The table below lists the mean nearest-neighbour distance, maximum zone-centre phonon frequency without LO shift and minimum optical phonon frequency of 9 crystals that contain tungsten, as calculated with optB88-vdW in CP2K 2026.2.

| crystal | structure | mean nearest-neighbour distance (Å) | max. phonon at Γ, no LO shift (cm⁻¹) | min. optical phonon at Γ (cm⁻¹) |
|---|---|---|---|---|
| WSi2 | I4/mmm | 2.6094 | 422.9 | 240.1 |
| WMo2 | CdI2 type | 2.7479 | 231.1 | 170.8 |
| HfWN2 | P-6m2 | 2.1904 | 601.6 | 95.8 |
| CoIrRuW | Pmmm | 2.6586 | 224.5 | 85.0 |
| TaWAs2 | Pmm2 | 2.6038 | 263.3 | 71.7 |
| W3Te5Se | Cm | 2.6806 | 247.1 | 41.6 |
| W2TeSe3 | P3m1 | 2.6008 | 288.1 | 22.4 |
| WSnSe2S2 | P3m1 | 2.5755 | 331.5 | 22.2 |
| La2WS6 | R-3 | 2.4943 | 400.0 | -159.0 |

At the extremes of the table are WMo2, whose mean nearest-neighbour distance of 2.7479 Å is the largest mean nearest-neighbour distance listed, and HfWN2, whose mean nearest-neighbour distance of 2.1904 Å is the smallest mean nearest-neighbour distance. Crystals with a higher maximum zone-centre phonon frequency without LO shift tend, on the whole, to have a smaller mean nearest-neighbour distance. WSi2 departs from this trend. Its maximum zone-centre phonon frequency without LO shift is higher than that of W2TeSe3 (422.9 cm⁻¹ against 288.1 cm⁻¹), yet its mean nearest-neighbour distance is larger (2.6094 Å against 2.6008 Å).

Where the table lists a negative phonon frequency, the frequency is in fact imaginary, and the structure cannot be regarded as stable in this form.